### Values of minimum direct gap and density calculated for crystals that contain potassium

The table lists the minimum direct gap and density of 12 crystals that contain potassium, calculated with PBE in VASP 6.6.1. Unlike the other columns, the mean atomic mass comes from the formula, not from the calculations.

<table>
<tr><th>crystal</th><th>mean atomic mass (u)</th><th>minimum direct gap (eV)</th><th>density (g/cm³)</th></tr>
<tr><td>K2NaScF6 (P4/mmm)</td><td>26.01</td><td>4.94</td><td>2.7</td></tr>
<tr><td>KSrCl3 (P4/mbm)</td><td>46.61</td><td>4.73</td><td>2.3</td></tr>
<tr><td>CsKH4SO5 (Cm)</td><td>24.01</td><td>4.34</td><td>2.5</td></tr>
<tr><td>K3ScCl4F2 (I4/mmm)</td><td>34.20</td><td>4.26</td><td>1.5</td></tr>
<tr><td>KAlH4 (I-4m2)</td><td>11.69</td><td>4.08</td><td>1.2</td></tr>
<tr><td>KPbCO3F (P-6m2)</td><td>46.47</td><td>3.73</td><td>4.4</td></tr>
<tr><td>K2ZrAlBO6 (R3m)</td><td>27.56</td><td>3.46</td><td>3.1</td></tr>
<tr><td>KNaSb2O6 (R3)</td><td>40.16</td><td>2.76</td><td>4.4</td></tr>
<tr><td>KLaTi2O6 (Amm2)</td><td>36.97</td><td>2.49</td><td>5.0</td></tr>
<tr><td>KYTi2O6 (P4/mmm)</td><td>31.97</td><td>2.04</td><td>4.5</td></tr>
<tr><td>KBiO2 (C2/c)</td><td>70.02</td><td>1.87</td><td>5.7</td></tr>
<tr><td>K2Ag2GeSe4 (Fddd)</td><td>75.83</td><td>1.11</td><td>4.3</td></tr>
</table>

KBiO2 has the highest density in the table, at 5.7 g/cm³, and KAlH4 the lowest, at 1.2 g/cm³. Ordered by density, the crystals fall roughly into the reverse order of minimum direct gap. Compared with KAlH4, K2NaScF6 has a higher density (2.7 g/cm³ against 1.2 g/cm³) but a larger minimum direct gap (4.94 eV against 4.08 eV), contrary to the trend. KLaTi2O6 and K2Ag2GeSe4 also break the trend: the density of KLaTi2O6 is higher, at 5.0 g/cm³ compared with 4.3 g/cm³, yet its minimum direct gap is larger, at 2.49 eV compared with 1.11 eV. Of the crystals listed, 7 contain oxygen. Their density averages 4.2 g/cm³, that of the others 2.4 g/cm³.